### Computed maximum atomic spin moment and change in volume per atom of point defects in crystals that contain oxygen

For 10 point defects in crystals that contain oxygen, maximum atomic spin moment and change in volume per atom were calculated with PBEsol in VASP. The table sums up what came out.

<table>
<tr><th>crystal</th><th>crystal structure</th><th>defect</th><th>max. spin moment of an atom (μB)</th><th>change in volume (%)</th></tr>
<tr><td>Fe3NiO4</td><td>Pmmm</td><td>8.33% Ga, +1% biaxial strain in the (001) plane</td><td>3.6</td><td>-0.01</td></tr>
<tr><td>HfO2</td><td>P4_2/nmc</td><td>Rh-doped, cell of 24 atoms</td><td>0.6</td><td>0.24</td></tr>
<tr><td>InBO3</td><td>R-3c</td><td>4.17% N</td><td>0.5</td><td>0.53</td></tr>
<tr><td>ZrTiPb2O6</td><td>Amm2</td><td>8.33% N</td><td>0.4</td><td>0.05</td></tr>
<tr><td>CoPtO2</td><td>R-3m</td><td>Ag-doped, cell of 28 atoms</td><td>0.4</td><td>3.70</td></tr>
<tr><td>In2CdO4</td><td>spinel</td><td>N-doped, cell of 28 atoms</td><td>0.4</td><td>0.32</td></tr>
<tr><td>TiSiO4</td><td>Cmmm</td><td>N-doped, cell of 24 atoms</td><td>0.4</td><td>0.62</td></tr>
<tr><td>LiCoO2</td><td>R-3m</td><td>Ge-doped, cell of 28 atoms</td><td>0.1</td><td>2.33</td></tr>
<tr><td>AlGaO3</td><td>R-3</td><td>Zn-doped, cell of 40 atoms</td><td>0.1</td><td>0.48</td></tr>
<tr><td>ScAl3O6</td><td>R3</td><td>Zn-doped, cell of 40 atoms</td><td>0.1</td><td>-0.58</td></tr>
</table>

Knowing the change in volume per atom of a crystal here tells you little about its maximum atomic spin moment. Ag-doped CoPtO2 comes out on top for change in volume per atom with 3.70 %, while Zn-doped ScAl3O6 sits at the bottom with -0.58 %.